Using PBE+D3(BJ) in GPAW, we calculated the layer spacing and energy above the bulk of 16 sheets that contain zirconium, and the results are listed below.

| crystal | form | layer spacing (Å) | energy above the bulk (J/m²) |
|---|---|---|---|
| ZrHf2Ti2S10 | 2 layers | 5.6898 | 0.457 |
| Zr2HfS6 | 2 layers | 5.7589 | 0.420 |
| ZrHf2S6 | 2 layers | 5.7759 | 0.414 |
| ZrTiSe2S2 | 2 layers | 5.8316 | 0.507 |
| ZrPCl | 3 layers | 5.9612 | 0.414 |
| ZrHfSe4 | 3 layers | 6.0686 | 0.463 |
| ZrHf2TeS5 | 2 layers | 6.0713 | 0.397 |
| ZrHfSnSe6 | 2 layers | 6.1323 | 0.401 |
| Zr2TeSeS2 | 2 layers | 6.1335 | 0.451 |
| Zr2HfTeSe5 | 2 layers | 6.2136 | 0.466 |
| ZrAsBr | 3 layers | 6.2355 | 0.466 |
| ZrTeSe | 4 layers | 6.3393 | 0.521 |
| Zr3TaTe8 | 2 layers | 6.5674 | 0.624 |
| ZrTe2 | 2 layers | 6.5855 | 0.602 |
| ZrTiP2Cl2 | 2 layers | 7.2850 | 0.331 |
| Zr3TiSe8 | 2 layers | 7.7248 | 0.443 |

There is no obvious link between layer spacing and energy above the bulk among these crystals. Of the crystals listed, 6 contain tellurium. Their mean energy above the bulk is 0.510 J/m², while the others have a mean of 0.432 J/m².